This table reports calculated mean nearest-neighbour distance, minimum optical phonon frequency and maximum zone-centre phonon frequency without LO shift for 13 crystals of two elements. The calculations were made with PBEsol in VASP.

| crystal | mean nearest-neighbour distance (Å) | min. optical phonon at Γ (cm⁻¹) | max. phonon at Γ, no LO shift (cm⁻¹) |
|---|---|---|---|
| HfCd (P4/nmm) | 3.04 | 75.0 | 150.36 |
| RhRu3 (Cu3Au type) | 2.66 | 128.8 | 181.88 |
| Mg2Pb (antifluorite) | 2.96 | 173.1 | 203.81 |
| CoPt (C2/m) | 2.55 | 93.9 | 240.00 |
| CuIr (P-3m1) | 2.58 | 77.8 | 249.40 |
| InMo3 (P4/mmm) | 2.73 | 121.7 | 270.12 |
| ZnAl7 (P4/mmm) | 2.82 | 111.2 | 323.92 |
| CoSi2 (fluorite) | 2.30 | 341.1 | 344.64 |
| SnF3 (Fm-3m) | 2.04 | -36.4 | 530.45 |
| NbO2 (rutile) | 2.01 | 104.7 | 662.51 |
| PtO2 (rutile) | 1.98 | -209.9 | 738.22 |
| ZnO2 (Pa-3) | 1.69 | 125.7 | 869.84 |
| AgH (wurtzite) | 1.92 | 56.3 | 1008.66 |

A higher maximum zone-centre phonon frequency without LO shift usually goes with a smaller mean nearest-neighbour distance in this table. The tendency does not hold for ZnAl7 and CoPt. The maximum zone-centre phonon frequency without LO shift is 323.92 cm⁻¹ for ZnAl7 and 240.00 cm⁻¹ for CoPt, so it is higher for ZnAl7, whereas the mean nearest-neighbour distance of ZnAl7 (2.82 Å) is larger than that of CoPt (2.55 Å).

Where the table gives a phonon frequency with a minus sign, the frequency is in fact imaginary. Such a mode means that the crystal is not stable in the form I computed.